A table of electronic permittivity, volume per atom and elastic constant C12 for crystals of space group P-3m1 that contain fluorine

For 6 crystals of space group P-3m1 that contain fluorine I computed the electronic permittivity, volume per atom and elastic constant C12 with PBEsol in the unnamed code. The table gives the results.

```
crystal,electronic relative permittivity,volume per atom (Å³),C12 (GPa)
SrCd2F6,2.685,13.94,73
Cs5RbF6,2.385,25.64,17
Ba2SrF6,2.382,18.15,47
SrCa2F6,2.314,14.15,56
Rb4NbGaF12,2.157,17.63,14
Rb4TaGaF12,2.131,17.68,14
```

The electronic permittivity and the elastic constant C12 tend to go together: a higher electronic permittivity mostly comes with a higher elastic constant C12. Compared with SrCa2F6, Cs5RbF6 has a higher electronic permittivity (2.385 against 2.314) and still an elastic constant C12 that is lower (17 GPa against 56 GPa). Averaged over the 3 crystals that contain rubidium, the elastic constant C12 is 15 GPa, against 59 GPa for the rest.